### Calculated lattice parameter a, band gap, formation energy and density of crystals with the wurtzite structure

Values of lattice parameter a, band gap, formation energy and density were computed with optB86b-vdW in VASP 6.6.1 for 9 crystals with the wurtzite structure. They are listed below.

```
crystal  a (Å)  band gap (eV)  formation energy (eV/atom)  density (g/cm³)
ZnTe      4.32          1.132                     −0.4053             5.57
HgS       4.21          0.000                     −0.1819             7.34
CdS       4.16          1.057                     −0.7015             4.71
MgS       4.03          3.449                     −1.5853             2.06
SiGe      3.94          0.392                      0.0520             3.81
ZnS       3.82          2.099                     −0.9058             4.09
BeS       3.43          3.669                     −1.2357             2.36
TaN       3.13          0.000                     −0.9192            12.46
SiC       3.09          2.298                     −0.2824             3.18
```

In the series ZnS 2.099 eV, CdS 1.057 eV, HgS 0.000 eV, one element is replaced by the next one down its group, and the band gap decreases at every step. There is a tendency for the density to be lower in crystals whose band gap is larger. The trend is broken by ZnTe and SiGe. With 1.132 eV, ZnTe has a larger band gap than SiGe with 0.392 eV, but the density of ZnTe (5.57 g/cm³) is higher than that of SiGe (3.81 g/cm³).